The volume per atom, density and formation energy of crystals that contain aluminium, as calculated

The following table holds calculated values of the volume per atom, density and formation energy for 8 crystals that contain aluminium. The calculations were done with r2SCAN in the unnamed plane-wave code.

| crystal | volume per atom (Å³) | density (g/cm³) | formation energy (eV/atom) |
|---|---|---|---|
| AlCu3Pt4 (I4/mmm) | 13.59 | 15.24 | -0.481 |
| AlNiRh (P3m1) | 12.74 | 8.19 | -0.368 |
| NbAlMoC (P-6m2) | 13.89 | 6.81 | -0.413 |
| Al3Cu3Ag (R3m) | 14.21 | 6.33 | 0.038 |
| Sc3AlGa2N6 (Cm) | 12.32 | 4.33 | -1.381 |
| Y2AlSi2 (Immm) | 20.37 | 4.25 | -0.792 |
| BaAl2 (cubic Laves) | 25.67 | 4.12 | -0.244 |
| Al3GaP4 (P-43m) | 20.49 | 2.78 | -0.690 |

Where the density is higher, the volume per atom is mostly smaller. This does not hold for AlCu3Pt4 and Sc3AlGa2N6. The density of AlCu3Pt4 is higher (15.24 g/cm³ against 4.33 g/cm³), but its volume per atom is larger, at 13.59 Å³ against 12.32 Å³. The atoms of AlCu3Pt4 are heavier on average than those of Sc3AlGa2N6 (125 u against 32 u). As density is the mean atomic mass over the volume per atom, this is why AlCu3Pt4 is the denser crystal even though its atoms take up more room. Similar values of density, 4.33 g/cm³ for Sc3AlGa2N6 and 4.25 g/cm³ for Y2AlSi2, go here with clearly different volumes per atom: 12.32 Å³ and 20.37 Å³. The largest volume per atom in the table is found for BaAl2 (25.67 Å³), and the smallest for Sc3AlGa2N6 (12.32 Å³).